Results for point defects in crystals that contain tungsten: change in volume per atom, density of states near the Fermi level and distance to the site's neighbours

We calculated change in volume per atom, density of states near the Fermi level and distance to the site's neighbours for 8 point defects in crystals that contain tungsten. All values come from PBE+D3(BJ) calculations carried out in GPAW.

| crystal | crystal structure | defect | change in volume (%) | DOS within 0.4 eV of the Fermi level (states/eV per atom) | mean distance to neighbours (Å) |
|---|---|---|---|---|---|
| TiWTe2S2 | P-6m2 | 25% Cl | -2.6 | 0.433 | 2.46 |
| NbWSe2S2 | P-6m2 | V-doped, cell of 24 atoms | -1.0 | 0.359 | 2.50 |
| Nb2W2Se5S3 | P3m1 | 20% Cl | -1.5 | 0.224 | 2.52 |
| VWS4 | P-6m2 | Br-doped, cell of 24 atoms | 1.4 | 0.314 | 2.54 |
| WMoTe2S2 | Pm | 25% Sb | 1.2 | 0.370 | 2.73 |
| NbW3S8 | Pmm2 | Te-doped, cell of 24 atoms | 3.2 | 0.251 | 2.74 |
| W3MoTe8 | Pm | 12.5% Bi | -0.5 | 0.373 | 2.85 |
| NbWS4 | P-6m2 | 6.25% Sb | 1.9 | 0.334 | 2.93 |

In change in volume per atom, the table spans from TiWTe2S2 with 25% Cl, at -2.6 %, up to Te-doped NbW3S8, at 3.2 %. In most pairs of crystals, the one with the larger distance to the site's neighbours also has the larger change in volume per atom. The tendency does not hold for W3MoTe8 with 12.5% Bi and Br-doped VWS4. Although the distance to the site's neighbours of W3MoTe8 with 12.5% Bi is larger (2.85 Å compared with 2.54 Å), its change in volume per atom of -0.5 % is smaller than the 1.4 % of Br-doped VWS4.